The volume per atom, formation energy, lattice parameter c and band gap of crystals with the wurtzite structure

For 14 crystals with the wurtzite structure, the volume per atom, formation energy, lattice parameter c and band gap were calculated with LDA using Quantum ESPRESSO, and the results are collected in the following table.

| crystal | volume per atom (Å³) | formation energy (eV/atom) | c (Å) | band gap (eV) |
|---|---|---|---|---|
| InN | 14.983 | −0.207 | 5.65 | 0.000 |
| HfN | 14.113 | −1.624 | 5.51 | 0.000 |
| NbN | 12.649 | −1.101 | 5.94 | 0.000 |
| HgSe | 27.981 | −0.171 | 7.02 | 0.000 |
| InSb | 33.424 | −0.078 | 7.48 | 0.000 |
| TaN | 12.543 | −1.101 | 6.02 | 0.000 |
| InAs | 27.360 | −0.195 | 6.99 | 0.000 |
| CuSe | 18.881 | −0.088 | 6.48 | 0.000 |
| CdSe | 27.226 | −0.528 | 6.95 | 0.420 |
| CdS | 23.982 | −0.675 | 6.65 | 0.979 |
| GaP | 19.573 | −0.402 | 6.26 | 1.281 |
| ZnSe | 21.569 | −0.654 | 6.46 | 1.286 |
| PbO | 20.224 | −1.120 | 5.44 | 1.568 |
| AlP | 20.040 | −0.601 | 6.30 | 1.780 |

- A tendency can be seen for the volume per atom to be larger in crystals whose lattice parameter c is larger.
- Against this trend, TaN has a larger lattice parameter c than PbO (6.02 Å and 5.44 Å), but a volume per atom that is smaller, 12.543 Å³ as opposed to 20.224 Å³.
- Replacing one element by the next one down its group, as in ZnSe 6.46 Å, CdSe 6.95 Å, HgSe 7.02 Å, raises the lattice parameter c at each step.

It is usual for LDA to give volumes slightly below measured values, so that densities come out slightly too high.